Calculated values of elastic constant C33 and bulk modulus are given for 11 crystals of space group R3m. All calculations were carried out in VASP at the PBE+D3(BJ) level.

| crystal | C33 (GPa) | bulk modulus (GPa) |
|---|---|---|
| MoTeS | 68.70 | 59.7 |
| Bi2TeSeS | 45.14 | 39.0 |
| Al2TeSe | 34.01 | 28.0 |
| Mg2AsI | 33.24 | 26.6 |
| In2PBr | 25.34 | 21.6 |
| Ga2PBr | 31.11 | 26.5 |
| Al2PBr | 33.58 | 26.3 |
| CdPbTe2 | 25.58 | 17.4 |
| Cd2PI | 38.70 | 29.8 |
| CdSnS2 | 30.60 | 25.8 |
| BiSbTe3 | 51.88 | 39.5 |

The elastic constants C33 range from 25.34 GPa for In2PBr to 68.70 GPa for MoTeS. In general, the elastic constant C33 is higher where the bulk modulus is higher. A counterexample is Mg2AsI, whose bulk modulus (26.6 GPa) is higher than that of Al2PBr (26.3 GPa) but whose elastic constant C33 (33.24 GPa) is lower than the value for Al2PBr (33.58 GPa).